The change in volume per atom, distance to the site's neighbours and gap between filled and empty levels of silver-doped crystals

Here we have 7 silver-doped crystals. For each one the table gives the change in volume per atom, distance to the site's neighbours and gap between filled and empty levels. These are calculated values, from PBEsol runs in the unnamed code.

```
crystal    crystal structure                                                               defect  change in volume (%)  mean distance to neighbours (Å)  gap between filled and empty levels (eV)
CaCdGeP2              P6_3mc                                           Ag-doped, cell of 30 atoms                −0.915                            2.465                                     0.000
InGaZnO4                 R3m                                           Ag-doped, cell of 28 atoms                −0.219                            2.202                                     0.157
MgIn2S4               spinel                                           Ag-doped, cell of 28 atoms                −0.171                            2.467                                     0.000
Zn3P2               P4_2/nmc                                           Ag-doped, cell of 40 atoms                 0.114                            2.470                                     0.000
CrF2                  P2_1/c  Ag-doped, −1.2% biaxial strain in the (100) plane, cell of 36 atoms                 0.307                            2.358                                     0.148
SrCaZn4P4               C2/m                                           Ag-doped, cell of 30 atoms                 0.525                            2.515                                     0.000
LiCl               rock salt                                           Ag-doped, cell of 54 atoms                 1.403                            2.655                                     4.390
```

For Ag-doped LiCl the change in volume per atom is 1.403 %. No crystal in the table goes above that. For Ag-doped CaCdGeP2 it is −0.915 %, and none goes below. Now compare distance to the site's neighbours and change in volume per atom. Crystals with a larger distance to the site's neighbours mostly have a larger change in volume per atom as well. This is a tendency, not a strict rule.

The trend does not hold for every pair. Compare Ag-doped MgIn2S4 with Ag-doped CrF2. The distance to the site's neighbours of Ag-doped MgIn2S4 is 2.467 Å, that of Ag-doped CrF2 is 2.358 Å. But the change in volume per atom of Ag-doped MgIn2S4 is smaller, at −0.171 % against 0.307 %. Ag-doped CaCdGeP2 and Ag-doped Zn3P2 have nearly equal distance to the site's neighbours, 2.465 Å and 2.470 Å. Yet for Ag-doped CaCdGeP2 the change in volume per atom is −0.915 %, and for Ag-doped Zn3P2 it is 0.114 %.